### Mean nearest-neighbour distance, work function and surface energy computed for films that contain nickel

The following table gives calculated values of mean nearest-neighbour distance, work function and surface energy for 13 films that contain nickel. All calculations used PBEsol and were run in the unnamed plane-wave code.

| crystal | crystal structure | film | mean nearest-neighbour distance (Å) | work function (eV) | surface energy (J/m²) |
|---|---|---|---|---|---|
| NiAsP(010) | Pca2_1 | 5.6 Å | 2.19 | 4.611 | 0.917 |
| VNi2(100) | Immm | 3.7 Å | 2.34 | 4.621 | 2.962 |
| CoNiCu(100) | I4mm | 4.9 Å | 2.35 | 4.489 | 2.526 |
| TiNiSi(100) | Pnma | 9.1 Å | 2.35 | 4.755 | 2.954 |
| Fe2Co3Ni(110) | Pmm2 | 4.0 Å | 2.36 | 4.989 | 2.445 |
| NiCu(10-10) | R-3m | 4.3 Å | 2.37 | 4.891 | 2.326 |
| Ga4Ni3(001) | C2/m | 4.6 Å | 2.37 | 4.533 | 1.347 |
| Co3Ni2Ru(11-20) | P3m1 | 6.3 Å | 2.38 | 4.584 | 2.880 |
| AlNiCu2(110) | F-43m | 10.1 Å | 2.43 | 4.909 | 1.837 |
| Ta2Ni3(110) | P4/nmm | 6.6 Å | 2.49 | 4.715 | 2.474 |
| NiRu(110) | P4/mmm | 9.0 Å | 2.49 | 4.981 | 2.955 |
| Ni3Sn2(100) | Pnma | 7.1 Å | 2.50 | 4.579 | 1.598 |
| Al3Ni2Au3(110) | P4mm | 6.9 Å | 2.54 | 4.753 | 1.082 |

Knowing the surface energy of a crystal in this table says little about its work function. Reading down the work function column, the largest value is that of Fe2Co3Ni(110), 4.989 eV, and the smallest value is that of CoNiCu(100), 4.489 eV.